Calculated values of defect formation energy, outward shift of the neighbours and maximum shift of a host atom for gallium vacancies

Using UPET 0.3.1 with PET-OMat-S+D3(BJ), the defect formation energy, outward shift of the neighbours and maximum shift of a host atom were calculated for 13 gallium vacancies, and the table below presents them side by side.

| crystal | crystal structure | defect | defect formation energy (eV) | mean outward shift of neighbours (Å) | max. shift of a host atom (Å) |
|---|---|---|---|---|---|
| Ga7InSe8 | P3m1 | Ga vacancy (site 4 of 7), cell of 47 atoms | 2.53 | -0.62 | 1.198 |
| Ga3In5Se5S3 | Cm | Ga vacancy (site 1 of 3), cell of 31 atoms | 2.32 | -0.59 | 1.232 |
| KGa3 | I-4m2 | Ga vacancy (4-fold site), cell of 23 atoms | 0.71 | -0.56 | 0.564 |
| Ga5SbAsP3 | R3m | Ga vacancy (site 5 of 5), cell of 29 atoms | 1.34 | -0.52 | 2.083 |
| Ga3InSe4 | P3m1 | Ga vacancy (site 1 of 3), −1% biaxial strain in the (0001) plane, cell of 31 atoms | 2.32 | -0.47 | 0.869 |
| Al2GaAs3 | P3m1 | Ga vacancy, +1% biaxial strain in the (0001) plane, cell of 53 atoms | 3.39 | -0.29 | 0.345 |
| Ga5As4P | R3m | Ga vacancy (site 2 of 5), cell of 29 atoms | 2.95 | -0.28 | 0.349 |
| Ga2In3As2P3 | R3m | Ga vacancy (next to 3 As and 1 P), cell of 29 atoms | 3.51 | -0.20 | 0.259 |
| Ga3As2P | P3m1 | Ga vacancy (next to 1 As and 3 P), +0.5% biaxial strain in the (0001) plane, cell of 23 atoms | 3.83 | -0.15 | 0.411 |
| GaAl3N4 | P-43m | Ga vacancy, cell of 31 atoms | 7.86 | 0.13 | 0.131 |
| Ga3AlN4 | Cm | Ga vacancy (site 3 of 6), cell of 31 atoms | 7.60 | 0.18 | 0.194 |
| GaInO3 | R3c | Ga vacancy, cell of 39 atoms | 8.87 | 0.18 | 0.243 |
| Ga5In3N8 | P3m1 | Ga vacancy (site 1 of 5), cell of 47 atoms | 6.94 | 0.30 | 0.347 |

The two ends of the table in outward shift of the neighbours are the Ga vacancy in Ga5In3N8, with 0.30 Å, and the Ga vacancy in Ga7InSe8, with -0.62 Å, the former having the largest outward shift of the neighbours and the latter the smallest outward shift of the neighbours. The table suggests that the defect formation energy follows the outward shift of the neighbours in the same direction, so that a larger outward shift of the neighbours generally goes along with a higher defect formation energy. The Ga vacancy in Ga5SbAsP3 and the Ga vacancy in Ga7InSe8 run against this tendency. The Ga vacancy in Ga5SbAsP3 has the larger outward shift of the neighbours (-0.52 Å against -0.62 Å), while its defect formation energy of 1.34 eV is lower than the 2.53 eV of the Ga vacancy in Ga7InSe8. Averaged over the 3 crystals that contain nitrogen, the outward shift of the neighbours comes to 0.20 Å. The remaining crystals give a mean of -0.35 Å.

The defects considered here are neutral, and their energies refer to atoms exchanged with the pure elements.